Overview of c-axis Drude plasma energy, Debye temperature and Young's modulus in crystals of space group P-3m1

The table lists the c-axis Drude plasma energy, Debye temperature and Young's modulus of 9 crystals of space group P-3m1, calculated with PBEsol in VASP 6.6.1.

```
crystal   c-axis Drude plasma energy (eV)  elastic Debye temperature (K)  Young's modulus (GPa)
HfTi2N3                              6.78                            704                  456.5
Zr3CN2                               7.21                            697                  423.1
TiAl2Ru3                             4.22                            513                  289.7
ZrAl2Ru3                             4.19                            457                  249.8
HfAl2Ru3                             4.23                            430                  265.2
Sc2Al3Ni                             4.91                            401                   96.1
Al3Pt2                               4.27                            381                  211.7
Pd3Si2                               6.57                            275                   95.0
Zn2Cu3Pd                             6.85                            271                   91.7
```

Sorting by Debye temperature gives no clear order in c-axis Drude plasma energy.